**Point defects in crystals that contain zirconium and their change in volume per atom and distance to the site's neighbours**

This table lists change in volume per atom and distance to the site's neighbours for 10 point defects in crystals that contain zirconium, all calculated with SevenNet-0 in SevenNet 0.13.0.

```
crystal    crystal structure                      defect  change in volume (%)  mean distance to neighbours (Å)
Zr2InN              P6_3/mmc  Sn-doped, cell of 32 atoms                 −0.10                            3.225
ZrAl3             Cu3Au type  Hf-doped, cell of 32 atoms                 −0.19                            2.894
ZrCo2            cubic Laves                      25% Hf                 −0.44                            2.891
ZrTiPt6             P6_3/mmc  Mn-doped, cell of 32 atoms                  0.20                            2.847
Zr3HfN4                 C2/m                       25% C                  1.90                            2.304
Zr3GeO8                I-42m   V-doped, cell of 24 atoms                 −2.95                            2.161
ZrTi4N5                 R-3m                        5% B                  0.66                            2.141
Sr2ZrTiO6               I4/m                     16.7% N                  2.44                            2.100
ZrHfO4                  Cmmm  Si-doped, cell of 24 atoms                 −4.72                            1.873
Zr2FeB2               P4/mbm                     12.5% C                 −0.42                            1.542
```

There's no obvious trend connecting change in volume per atom with distance to the site's neighbours in these data. If you split off the 3 crystals that contain titanium, their average change in volume per atom is 1.10 %, compared with −0.99 % for the others. The range of change in volume per atom runs from −4.72 % for Si-doped ZrHfO4 up to 2.44 % for Sr2ZrTiO6 with 16.7% N.